## Table of elastic constant C11, entropy at 298 K, mean nearest-neighbour distance and elastic constant C44 for crystals of the CsCl type

For 11 crystals of the CsCl type, the elastic constant C11, entropy at 298 K, mean nearest-neighbour distance and elastic constant C44 were calculated with PBEsol, using Quantum ESPRESSO, and are listed below.

| crystal | C11 (GPa) | entropy at 298 K (J/(K·mol of atoms)) | mean nearest-neighbour distance (Å) | C44 (GPa) |
|---|---|---|---|---|
| SrCd | 44 | 51.4 | 3.44 | 23.3 |
| CaPd | 80 | 41.8 | 3.00 | 30.7 |
| ZrZn | 155 | 35.9 | 2.85 | 78.0 |
| NbW | 406 | 31.5 | 2.77 | 73.7 |
| TaMo | 413 | 32.0 | 2.76 | 71.8 |
| ZnAu | 153 | 46.8 | 2.71 | 59.2 |
| CuPd | 214 | 34.4 | 2.56 | 108.6 |
| OsSi | 612 | 25.9 | 2.54 | 104.7 |
| BeAu | 220 | 34.6 | 2.53 | 67.4 |
| GaCo | 252 | 29.0 | 2.46 | 123.9 |
| MnSi | 377 | 22.8 | 2.40 | 139.7 |

The mean nearest-neighbour distance ranges from 2.40 Å for MnSi to 3.44 Å for SrCd. Across the table, the elastic constant C44 mostly decreases as the mean nearest-neighbour distance increases. Compared with ZnAu, ZrZn has a larger mean nearest-neighbour distance (2.85 Å against 2.71 Å) but an elastic constant C44 that is higher (78.0 GPa against 59.2 GPa). This pair runs against the tendency. NbW and BeAu form another exception. Of the two, NbW has the larger mean nearest-neighbour distance, 2.77 Å against 2.53 Å, but its elastic constant C44 of 73.7 GPa is higher than the 67.4 GPa of BeAu.